Below, 10 crystals that contain lithium are compared by their volume per atom and maximum atomic spin moment, each calculated with PBE+U as implemented in VASP 6.6.1.

| crystal | volume per atom (Å³) | max. spin moment of an atom (μB) |
|---|---|---|
| LiZrVO4 (Imma) | 12.12 | 1.9 |
| Li2MgCrF7 (Ima2) | 12.17 | 2.9 |
| LiVPbF6 (P-31c) | 14.61 | 1.9 |
| Na2LiNiO3 (P4_2/mnm) | 12.58 | 1.1 |
| Li2VOF4 (Cmcm) | 11.95 | 1.0 |
| BaLiNiF6 (P-31c) | 14.98 | 2.3 |
| Sr3Li2V4O13 (I4/mmm) | 11.20 | 0.9 |
| LiVCrO5 (Pmn2_1) | 12.51 | 2.0 |
| NaLi3V2F12 (P1) | 12.10 | 1.0 |
| Li8Eu7Sn10 (Cmmm) | 27.12 | 6.8 |

The maximum atomic spin moment and the volume per atom tend to rise together, with a larger maximum atomic spin moment generally accompanied by a larger volume per atom. Li2MgCrF7 does not fit this tendency: its maximum atomic spin moment is larger than that of LiVPbF6 (2.9 μB against 1.9 μB), yet its volume per atom is smaller (12.17 Å³ against 14.61 Å³). Among these crystals, Li8Eu7Sn10 has the largest maximum atomic spin moment at 6.8 μB, while Sr3Li2V4O13 has the smallest at 0.9 μB.